# Table of films that contain oxygen: ionisation energy and band gap

The table lists the ionisation energy and band gap of 9 films that contain oxygen. All values were calculated with PBE in VASP.

| crystal | crystal structure | film | ionisation energy (eV) | band gap (eV) |
|---|---|---|---|---|
| SiO2(010) | Pna2_1 | 14.3 Å | 8.047 | 3.73 |
| Ga2O3(11-20) | R-3 | 10.2 Å | 7.644 | 1.99 |
| HfGeO4(001) | I4_1/a | 8.0 Å | 7.493 | 3.45 |
| SiGeO4(001) | P2/c | 9.3 Å | 7.409 | 3.20 |
| MgZnSn2O6(0001) | – | 10 Å, Zn at the surface | 6.877 | 2.47 |
| Zn2CdO3(100) | C2 | 10.2 Å | 5.620 | 0.73 |
| Zr2WO6(010) | – | 8 Å, W at the surface | 5.545 | 1.50 |
| VCrO4(110) | Cmcm | 13.9 Å | 4.965 | 0.21 |
| AlInCu2O4(10-10) | P-3m1 | 10.8 Å | 4.950 | 0.39 |

The ionisation energy ranges from 4.950 eV for AlInCu2O4(10-10) to 8.047 eV for SiO2(010). A tendency is seen between ionisation energy and band gap. Where the ionisation energy is higher, the band gap is mostly larger too. One exception is Ga2O3(11-20) compared with SiGeO4(001): Ga2O3(11-20) has the higher ionisation energy of the two (7.644 eV against 7.409 eV), yet its band gap is smaller (1.99 eV against 3.20 eV).